Crystals that contain oxygen: mean nearest-neighbour distance and density

For 9 crystals that contain oxygen, the mean nearest-neighbour distance and density were calculated with revPBE, using SIESTA, and the results are collected in the table. The mean atomic mass is given for reference and is obtained from the formula alone.

| crystal | structure | mean nearest-neighbour distance (Å) | mean atomic mass (u) | density (g/cm³) |
|---|---|---|---|---|
| HfSnO4 | I4_1/a | 2.0574 | 60 | 8.4 |
| LaTaSi2O8 | I-4m2 | 1.7637 | 42 | 5.7 |
| Li2TiWO6 | P4/m | 2.0105 | 34 | 5.2 |
| Hf3TiO8 | I-42m | 1.9929 | 59 | 8.7 |
| InCuO2 | R-3m | 1.9665 | 53 | 5.9 |
| CdRh2O4 | spinel | 2.1053 | 55 | 7.1 |
| ZnFeO2 | C2/m | 2.1411 | 38 | 6.2 |
| Hf3SiO8 | P-43m | 1.9220 | 58 | 8.9 |
| SrNiSO | Pmmm | 2.2870 | 49 | 4.3 |

In the density column, the top value is found for Hf3SiO8 and the bottom value for SrNiSO, 8.9 g/cm³ and 4.3 g/cm³ respectively. Crystals with a higher density tend to have a higher mean atomic mass as well. ZnFeO2 and SrNiSO go against this tendency: ZnFeO2 has the higher density (6.2 g/cm³ against 4.3 g/cm³), yet its mean atomic mass is lower, 38 u against 49 u. Why is SrNiSO less dense than ZnFeO2 when its atoms are heavier? They take up more room, at 18.942 Å³ per atom against 10.316 Å³. The comparison of Hf3SiO8 with HfSnO4 shows yet another exception of the same kind. With 8.9 g/cm³, Hf3SiO8 has the higher density (against 8.4 g/cm³ for HfSnO4), and still its mean atomic mass, 58 u, is lower than the 60 u obtained for HfSnO4. Although the atoms of HfSnO4 are heavier, it is the less dense of the two because they take up more room: 11.937 Å³ per atom against 10.767 Å³ for Hf3SiO8. The 3 crystals that contain hafnium have a mean density of 8.7 g/cm³, the others one of 5.7 g/cm³.